## Crystals of space group P-3m1 that contain germanium, calculated Poisson's ratio, transverse speed of sound and lattice parameter a

Each row gives the Poisson's ratio, transverse speed of sound and lattice parameter a of one of 15 crystals of space group P-3m1 that contain germanium, as calculated with PBEsol in the unnamed code.

| crystal | Poisson's ratio | transverse speed of sound (km/s) | a (Å) |
|---|---|---|---|
| Ge3SeS2 | 0.203 | 3.20 | 3.830 |
| SiGe5 | 0.210 | 3.28 | 3.982 |
| Ge2SnS3 | 0.229 | 3.04 | 3.863 |
| Ge3C | 0.253 | 2.95 | 3.622 |
| LaMg2Ge2 | 0.296 | 2.45 | 4.465 |
| AlCo2Ge2 | 0.297 | 3.17 | 4.022 |
| GaNi9Ge2 | 0.304 | 3.22 | 4.986 |
| LaSi2Ge2 | 0.311 | 2.47 | 4.364 |
| Ga2Ni9Ge | 0.316 | 3.09 | 4.989 |
| Ta2NbGe3 | 0.317 | 2.53 | 3.675 |
| Fe2Co3Ge | 0.317 | 3.14 | 3.977 |
| ZnNiGe2 | 0.322 | 2.37 | 3.827 |
| LaCd2Ge2 | 0.350 | 1.76 | 4.448 |
| CuAgGe2 | 0.365 | 1.90 | 3.868 |
| CuAuGe2 | 0.374 | 1.73 | 3.897 |

Where the transverse speed of sound is higher, the Poisson's ratio is mostly lower. Fe2Co3Ge and LaMg2Ge2 do not fit. The transverse speed of sound is higher for Fe2Co3Ge (3.14 km/s against 2.45 km/s), while the Poisson's ratio of Fe2Co3Ge is higher (0.317 against 0.296). One more exception: for GaNi9Ge2 the transverse speed of sound is higher than for Ge2SnS3, 3.22 km/s compared with 3.04 km/s, but the Poisson's ratio is higher, 0.304 compared with 0.229.